Lattice parameter a and lattice parameter b across crystals of space group Cmm2 that contain selenium

The rows hold 9 crystals of space group Cmm2 that contain selenium. Their lattice parameter a and lattice parameter b are calculated values, obtained with r2SCAN in the unnamed plane-wave code.

| crystal | a (Å) | b (Å) |
|---|---|---|
| Zn2Hg3Pb3Se8 | 8.83 | 8.8683 |
| ZnCd3Te2Se2 | 8.79 | 8.8606 |
| Zn3CdTe2Se2 | 8.48 | 8.5349 |
| Zn2Cd3Hg3Se8 | 8.53 | 8.5337 |
| Mg3Zn2Hg3Se8 | 8.44 | 8.4521 |
| TaCu3Se2S2 | 7.77 | 8.0161 |
| MnCu3Se2S2 | 7.62 | 7.9193 |
| NiCu3Se2S2 | 7.43 | 7.7828 |
| Cu3AsSe2S2 | 7.58 | 7.6934 |

At the top for lattice parameter a stands Zn2Hg3Pb3Se8, with 8.83 Å. At the bottom stands NiCu3Se2S2, with 7.43 Å. Where the lattice parameter a is larger, the lattice parameter b is mostly larger too. Zn2Cd3Hg3Se8 breaks the tendency. With 8.53 Å, its lattice parameter a is larger than the 8.48 Å of Zn3CdTe2Se2. Its lattice parameter b of 8.5337 Å is smaller than the 8.5349 Å of Zn3CdTe2Se2.